Using MACE with MACE-MPA-0, we computed the maximum zone-centre phonon frequency without LO shift and formation energy of 8 crystals that contain strontium. The table summarizes the results.

| crystal | structure | max. phonon at Γ, no LO shift (cm⁻¹) | formation energy (eV/atom) |
|---|---|---|---|
| SrCaHf2O6 | Amm2 | 804 | −3.48 |
| BaSrHfSnO6 | Pmmm | 728 | −2.93 |
| SrTiAl2O6 | R32 | 797 | −2.93 |
| SrHf3O6 | P4/mmm | 741 | −2.90 |
| SrSc2SnO6 | R32 | 703 | −2.82 |
| Sr3Ti2PbO9 | P4/mmm | 781 | −2.75 |
| NaSr2AsCl2 | P-6m2 | 203 | −1.68 |
| Sr2NbBiS6 | P4/mmm | 354 | −0.95 |

On the whole, entries whose maximum zone-centre phonon frequency without LO shift is higher show a lower formation energy. Despite a maximum zone-centre phonon frequency without LO shift of 781 cm⁻¹, higher than the 728 cm⁻¹ of BaSrHfSnO6, Sr3Ti2PbO9 has a formation energy of −2.75 eV/atom, which is higher than the −2.93 eV/atom of BaSrHfSnO6. Of all entries, SrCaHf2O6 has the highest maximum zone-centre phonon frequency without LO shift, at 804 cm⁻¹, and NaSr2AsCl2 the lowest, at 203 cm⁻¹.